For 11 films with (111) faces I calculated the ionisation energy, electron affinity and mean nearest-neighbour distance with PBEsol, using VASP. The results are in the table.

```json
[
  {"crystal": "Li8Cu2O5(111)", "crystal structure": "–", "film": "13 Å, Cu at the surface", "ionisation energy (eV)": 3.93, "electron affinity (eV)": 3.8, "mean nearest-neighbour distance (Å)": 1.99},
  {"crystal": "Ag2O(111)", "crystal structure": "Pn-3m", "film": "10.9 Å", "ionisation energy (eV)": 5.03, "electron affinity (eV)": 4.6, "mean nearest-neighbour distance (Å)": 2.04},
  {"crystal": "Mg2Si(111)", "crystal structure": "antifluorite", "film": "11.0 Å", "ionisation energy (eV)": 3.37, "electron affinity (eV)": 2.9, "mean nearest-neighbour distance (Å)": 2.70},
  {"crystal": "Ge3Br(111)", "crystal structure": "–", "film": "10 Å, H-capped, Br at the surface", "ionisation energy (eV)": 5.39, "electron affinity (eV)": 5.2, "mean nearest-neighbour distance (Å)": 2.38},
  {"crystal": "Na2O(111)", "crystal structure": "antifluorite", "film": "19.2 Å", "ionisation energy (eV)": 3.10, "electron affinity (eV)": 1.4, "mean nearest-neighbour distance (Å)": 2.39},
  {"crystal": "K2S(111)", "crystal structure": "antifluorite", "film": "4.2 Å", "ionisation energy (eV)": 3.18, "electron affinity (eV)": 1.2, "mean nearest-neighbour distance (Å)": 3.18},
  {"crystal": "Cs2SnCl6(111)", "crystal structure": "Fm-3m", "film": "6.0 Å", "ionisation energy (eV)": 6.84, "electron affinity (eV)": 3.9, "mean nearest-neighbour distance (Å)": 2.69},
  {"crystal": "K2Na4S3(111)", "crystal structure": "–", "film": "11 Å, K at the surface", "ionisation energy (eV)": 2.36, "electron affinity (eV)": 0.9, "mean nearest-neighbour distance (Å)": 2.85},
  {"crystal": "SrF2(111)", "crystal structure": "fluorite", "film": "13.3 Å", "ionisation energy (eV)": 7.74, "electron affinity (eV)": 1.3, "mean nearest-neighbour distance (Å)": 2.48},
  {"crystal": "Cu2O(111)", "crystal structure": "Pn-3m", "film": "9.8 Å", "ionisation energy (eV)": 4.86, "electron affinity (eV)": 4.3, "mean nearest-neighbour distance (Å)": 1.83},
  {"crystal": "Mg2Ge(111)", "crystal structure": "antifluorite", "film": "11.0 Å", "ionisation energy (eV)": 3.34, "electron affinity (eV)": 2.9, "mean nearest-neighbour distance (Å)": 2.72}
]
```

The mean nearest-neighbour distance ranged from 1.83 Å for Cu2O(111) up to 3.18 Å for K2S(111). There was a general tendency for a larger electron affinity to go with a smaller mean nearest-neighbour distance.

This did not hold for Mg2Ge(111) compared with SrF2(111). With a larger electron affinity of 2.9 eV against 1.3 eV, Mg2Ge(111) still had a larger mean nearest-neighbour distance, 2.72 Å against 2.48 Å. I found a further exception in Ge3Br(111) compared with Li8Cu2O5(111). The electron affinity of Ge3Br(111) was larger (5.2 eV vs. 3.8 eV), but the mean nearest-neighbour distance of Ge3Br(111) was larger (2.38 Å vs. 1.99 Å).